Point defects in crystals that contain nickel: change in volume per atom and distance to the site's neighbours

This table gives calculated change in volume per atom and distance to the site's neighbours of 10 point defects in crystals that contain nickel. The calculations were done with PET-OMat-S in UPET 0.3.1.

```
crystal      crystal structure                      defect  change in volume (%)  mean distance to neighbours (Å)
Co2Ni2WSi7                 R3m                    4.76% Ga                 0.420                            2.647
MnNi2Sb                Heusler  Sn-doped, cell of 32 atoms                −0.079                            2.644
Fe2Co2Ni3Pt               P4mm  Au-doped, cell of 32 atoms                 2.080                            2.632
Ni5Pt2                    R-3m                       5% Fe                 0.313                            2.602
Ni3Pt                     R-3m                    4.17% Pd                 1.072                            2.590
NiGe                      Pnma                      25% Fe                −0.693                            2.576
Ni5Pd2Pt                P4/mmm                    12.5% Fe                −0.901                            2.561
MnFeNi2                 P4/mmm                    6.25% Cu                −1.413                            2.559
NiSi2                 fluorite  Rh-doped, cell of 48 atoms                −0.206                            2.544
Co4NiSi10                 C2/m                    12.5% Pt                 2.795                            2.474
```

Compared crystal by crystal, distance to the site's neighbours and change in volume per atom follow no recognizable pattern. At 2.647 Å, the distance to the site's neighbours of Co2Ni2WSi7 with 4.76% Ga is the largest in the table. At 2.474 Å, that of Co4NiSi10 with 12.5% Pt is the smallest.